### Point defects in crystals that contain gallium: density of states near the Fermi level and maximum atomic spin moment

Here are 7 point defects in crystals that contain gallium with their density of states near the Fermi level and maximum atomic spin moment. The values come from r2SCAN calculations run in the unnamed plane-wave code. The crystal structures were relaxed beforehand with a different method, PBEsol.

| crystal | crystal structure | defect | DOS within 0.4 eV of the Fermi level (states/eV per atom) | max. spin moment of an atom (μB) |
|---|---|---|---|---|
| Cr2GaAuO4 | C2/m | 12.5% Rh, −1% biaxial strain in the (001) plane | 0.1 | 2.361 |
| MnGaCu2Te4 | I-4 | Sn-doped, cell of 32 atoms | 0.3 | 4.111 |
| Ga3Co2Ir | P4/mmm | Ir vacancy, cell of 23 atoms | 0.4 | 0.770 |
| Zr3Mn2Ga6 | Pmmn | 8.33% Ge | 0.5 | 2.783 |
| MnGaCo2 | Heusler | Ga-on-Co antisite, cell of 32 atoms | 0.6 | 2.942 |
| Mn2GaCo4Si | R-3m | Mn vacancy, cell of 31 atoms | 0.6 | 2.967 |
| Zr2GaFe3 | P6_3/mmc | Sn-doped, cell of 36 atoms | 0.6 | 2.096 |

I don't see any clear relation between the maximum atomic spin moment and the density of states near the Fermi level in this table.